## Films that contain lanthanum: surface energy and mean nearest-neighbour distance

The table below lists the surface energy and mean nearest-neighbour distance of 9 films that contain lanthanum. All values were calculated with PET-OMat-S in UPET.

<table>
<tr><th>crystal</th><th>crystal structure</th><th>film</th><th>surface energy (J/m²)</th><th>mean nearest-neighbour distance (Å)</th></tr>
<tr><td>LaB5P(110)</td><td>P4mm</td><td>5.9 Å</td><td>2.0</td><td>1.85</td></tr>
<tr><td>LaFeSi(100)</td><td>P4/nmm</td><td>8.1 Å</td><td>1.2</td><td>2.45</td></tr>
<tr><td>LaAl3Cu(100)</td><td>I4mm</td><td>6.5 Å</td><td>1.2</td><td>2.60</td></tr>
<tr><td>LaZnNi(10-10)</td><td>P-62m</td><td>18.9 Å</td><td>1.0</td><td>2.72</td></tr>
<tr><td>La2MgTiO6(11-20)</td><td>R-3</td><td>5.6 Å</td><td>0.8</td><td>2.00</td></tr>
<tr><td>La2BiN(100)</td><td>P4/nmm</td><td>7.2 Å</td><td>0.7</td><td>2.58</td></tr>
<tr><td>La3Pb7(010)</td><td>Cmmm</td><td>13.0 Å</td><td>0.5</td><td>3.37</td></tr>
<tr><td>RbKLa2Te4(010)</td><td>C2/m</td><td>7.1 Å</td><td>0.4</td><td>3.24</td></tr>
<tr><td>RbLi4La(11-20)</td><td>P6/mmm</td><td>7.8 Å</td><td>0.2</td><td>3.23</td></tr>
</table>

By and large, the mean nearest-neighbour distance and the surface energy move in opposite directions here: where the mean nearest-neighbour distance is larger, the surface energy is usually lower. The trend does not hold for LaAl3Cu(100) compared with La2MgTiO6(11-20). Although LaAl3Cu(100) has the larger mean nearest-neighbour distance, 2.60 Å against 2.00 Å, its surface energy of 1.2 J/m² is higher than the 0.8 J/m² of La2MgTiO6(11-20). The highest surface energy in the table belongs to LaB5P(110), at 2.0 J/m². At the other end, RbLi4La(11-20) has the lowest surface energy, at 0.2 J/m².